## Crystals that contain copper: density of states near the Fermi level and volume per atom

The density of states near the Fermi level and volume per atom given here for 15 crystals that contain copper are computed values. They come from PBE calculations carried out with CP2K 2026.2.

```json
[
  {"crystal": "Cu6SnSb", "structure": "P4/mmm", "DOS within 0.2 eV of the Fermi level (states/eV per atom)": 0.296, "volume per atom (Å³)": 15.07},
  {"crystal": "CuIr", "structure": "P4/mmm", "DOS within 0.2 eV of the Fermi level (states/eV per atom)": 1.552, "volume per atom (Å³)": 13.45},
  {"crystal": "TaCu", "structure": "P4/nmm", "DOS within 0.2 eV of the Fermi level (states/eV per atom)": 0.932, "volume per atom (Å³)": 15.37},
  {"crystal": "Zn2CuAu", "structure": "Heusler", "DOS within 0.2 eV of the Fermi level (states/eV per atom)": 0.246, "volume per atom (Å³)": 14.75},
  {"crystal": "Al4CuPt", "structure": "I422", "DOS within 0.2 eV of the Fermi level (states/eV per atom)": 0.383, "volume per atom (Å³)": 15.70},
  {"crystal": "Cu3AsP", "structure": "Cmme", "DOS within 0.2 eV of the Fermi level (states/eV per atom)": 0.539, "volume per atom (Å³)": 16.83},
  {"crystal": "Al3CoCu", "structure": "I4mm", "DOS within 0.2 eV of the Fermi level (states/eV per atom)": 0.421, "volume per atom (Å³)": 13.29},
  {"crystal": "Al5Ni2Cu", "structure": "Pm", "DOS within 0.2 eV of the Fermi level (states/eV per atom)": 0.340, "volume per atom (Å³)": 13.66},
  {"crystal": "La2CuS4", "structure": "I4/mmm", "DOS within 0.2 eV of the Fermi level (states/eV per atom)": 0.187, "volume per atom (Å³)": 22.15},
  {"crystal": "Cu3Sn", "structure": "P6_3/mmc", "DOS within 0.2 eV of the Fermi level (states/eV per atom)": 0.275, "volume per atom (Å³)": 15.09},
  {"crystal": "CuO", "structure": "rock salt", "DOS within 0.2 eV of the Fermi level (states/eV per atom)": 0.757, "volume per atom (Å³)": 9.68},
  {"crystal": "TaCu", "structure": "R-3m", "DOS within 0.2 eV of the Fermi level (states/eV per atom)": 0.774, "volume per atom (Å³)": 15.74},
  {"crystal": "Al5CuRu2", "structure": "Pmm2", "DOS within 0.2 eV of the Fermi level (states/eV per atom)": 0.301, "volume per atom (Å³)": 14.14},
  {"crystal": "ScZrCu2", "structure": "Pm", "DOS within 0.2 eV of the Fermi level (states/eV per atom)": 0.827, "volume per atom (Å³)": 17.76},
  {"crystal": "CuPbH3", "structure": "cubic perovskite", "DOS within 0.2 eV of the Fermi level (states/eV per atom)": 0.208, "volume per atom (Å³)": 10.80}
]
```

Of all crystals listed, La2CuS4 has the largest volume per atom (22.15 Å³). CuO has the smallest volume per atom (9.68 Å³). No clear trend links the density of states near the Fermi level to the volume per atom here.